# Table of density, minimum direct gap and mean nearest-neighbour distance for crystals that contain titanium

Calculated values of the density, minimum direct gap and mean nearest-neighbour distance for 19 crystals that contain titanium are collected in the table. The calculations used SCAN in GPAW. One column is not a calculated result: the mean atomic mass, which is fixed by the formula.

| crystal | structure | density (g/cm³) | minimum direct gap (eV) | mean atomic mass (u) | mean nearest-neighbour distance (Å) |
|---|---|---|---|---|---|
| TiSiO4 | Cmmm | 4.248 | 1.5 | 23.32 | 1.823 |
| TiO2 | P4_2/mnm | 4.254 | 2.2 | 26.62 | 1.954 |
| TiAlIrRu | F-43m | 11.142 | 0.7 | 92.03 | 2.612 |
| TiO2 | I4_1/amd | 3.872 | 2.9 | 26.62 | 1.934 |
| TiSiO4 | F-43m | 1.882 | 4.8 | 23.32 | 1.653 |
| SrTiO3 | P4mm | 5.098 | 2.7 | 36.70 | 2.104 |
| PbTiO3 | P4mm | 7.676 | 3.1 | 60.61 | 1.984 |
| BaTiO3 | P4mm | 5.921 | 2.8 | 46.64 | 2.082 |
| TiC | zinc blende | 3.802 | 0.7 | 29.94 | 2.040 |
| TiCoP | half-Heusler | 5.771 | 2.5 | 45.92 | 2.344 |
| TiCoSb | half-Heusler | 7.710 | 2.0 | 76.19 | 2.519 |
| TiNiSn | half-Heusler | 7.381 | 1.4 | 75.09 | 2.544 |
| BaTiO3 | Amm2 | 5.925 | 3.1 | 46.64 | 2.068 |
| TiCoBi | half-Heusler | 9.978 | 1.9 | 105.26 | 2.575 |
| SrTiO3 | cubic perovskite | 5.099 | 2.7 | 36.70 | 2.117 |
| TiNiGe | half-Heusler | 6.804 | 1.6 | 59.73 | 2.422 |
| TiO2 | fluorite | 4.810 | 2.2 | 26.62 | 2.077 |
| TiIrSb | half-Heusler | 10.673 | 2.0 | 120.62 | 2.634 |
| SrTiO3 | R3m | 5.080 | 3.0 | 36.70 | 2.049 |

Of all the crystals listed, TiAlIrRu has the highest density (11.142 g/cm³) and TiSiO4 (F-43m) the lowest (1.882 g/cm³). In most cases, a crystal with a higher density also has a higher mean atomic mass. TiSiO4 (Cmmm) goes against this tendency. Its density is higher than that of TiC (4.248 g/cm³ against 3.802 g/cm³), yet its mean atomic mass, 23.32 u, is lower than the 29.94 u of TiC. In this pair the less dense crystal is TiC, despite its heavier atoms. Each atom takes up more room (13.08 Å³ against 9.12 Å³ for TiSiO4 (Cmmm)), and because density is mean atomic mass divided by volume per atom, that explains the result. For the 11 crystals that contain oxygen, the density averages 4.897 g/cm³. The other crystals average 7.908 g/cm³.